Computed net spin moments per atom for crystals that contain manganese

The 10 crystals that contain manganese in the table below were treated with WC in Quantum ESPRESSO, and their calculated net spin moments per atom are listed. Structural relaxation had been performed separately, using PBEsol, before the properties were calculated. The mean atomic mass given in the table is derived from the composition alone and is not a result of the calculations.

| crystal | structure | net moment per atom (μB) | mean atomic mass (u) |
|---|---|---|---|
| MnNi3 | Cu3Au type | 1.2 | 57.8 |
| LiMgMn3ZnO8 | R3m | 0.6 | 27.8 |
| Mn2CrS3 | C2/m | 0.1 | 43.0 |
| MnTe | wurtzite | 2.5 | 91.3 |
| MnFe2Ni5Pd4 | Pmm2 | 1.2 | 73.8 |
| MnFeCo4Ni2 | P3m1 | 1.1 | 58.0 |
| Mn2CrSe3 | C2/m | 0.2 | 66.5 |
| MnFeCoPd | P4mm | 1.7 | 69.0 |
| MnAl | P4/mmm | 0.0 | 41.0 |
| Mn2CrTe3 | C2/m | 0.7 | 90.8 |

At 2.5 μB, the net spin moment per atom of MnTe is the largest in the set. The smallest value, 0.0 μB, belongs to MnAl. Broadly speaking, the mean atomic mass follows the net spin moment per atom: where one is larger, the other is usually higher. The comparison of MnNi3 with Mn2CrTe3 runs counter to this trend. Although MnNi3 has the larger net spin moment per atom of the two (1.2 μB against 0.7 μB), its mean atomic mass is lower (57.8 u against 90.8 u). The mean net spin moment per atom is 0.3 μB for the 3 crystals that contain chromium and 1.2 μB for those that do not. The series Mn2CrS3 0.1 μB, Mn2CrSe3 0.2 μB, Mn2CrTe3 0.7 μB differs only in one element, taken successively down a group, and the net spin moment per atom rises monotonically along it.